The following table contains the calculated density and band gap for 9 crystals of space group R3m that contain tellurium. All values were obtained with PBE in the unnamed plane-wave code.

```
crystal    density (g/cm³)  band gap (eV)
BaTe                 4.948           1.50
Mg2Zn3Te5            4.663           1.27
Mg3Cd2Te5            4.416           1.25
MoTe2                6.754           1.07
Mg2Cd3Te5            4.785           1.06
Be3Te4               3.659           0.00
Bi2Te3               7.787           0.00
GeSbTe3              6.164           0.00
Mg5Te3               3.447           0.00
```

A comparison of the band gap with the density revealed no systematic connection for these crystals.

Calculations with PBE generally overestimate volumes slightly, so the resulting densities are slightly underestimated.